Crystals that contain selenium: effective electron mass and volume per atom

For 8 crystals that contain selenium, I ran r2SCAN+D3(BJ) calculations in VASP 6.6.1 and collected the effective electron mass and volume per atom in the table below.

```
crystal     structure  electron mass (mₑ)  volume per atom (Å³)
WMo3Se4S4        P3m1                0.59                  19.1
Ga2SeS           P3m1                0.55                  23.0
Hf3Se5S          P31m                0.51                  24.7
GeSnSe2S2        C2/m                0.45                  23.3
Sr4Se3S         Pm-3m                0.39                  29.6
Bi5Sb3Se12         Pm                0.37                  28.1
Ga3InSe4           Cm                0.14                  25.8
In4Se3S          P3m1                0.13                  28.7
```

Of all entries, WMo3Se4S4 has the largest effective electron mass (0.59 mₑ), while the effective electron mass of In4Se3S is smallest (0.13 mₑ). There is a tendency for the volume per atom to be smaller where the effective electron mass is larger. Compare Sr4Se3S with Ga3InSe4: at 0.39 mₑ against 0.14 mₑ, the effective electron mass of Sr4Se3S is larger, while its volume per atom of 29.6 Å³ is larger than the 25.8 Å³ of Ga3InSe4.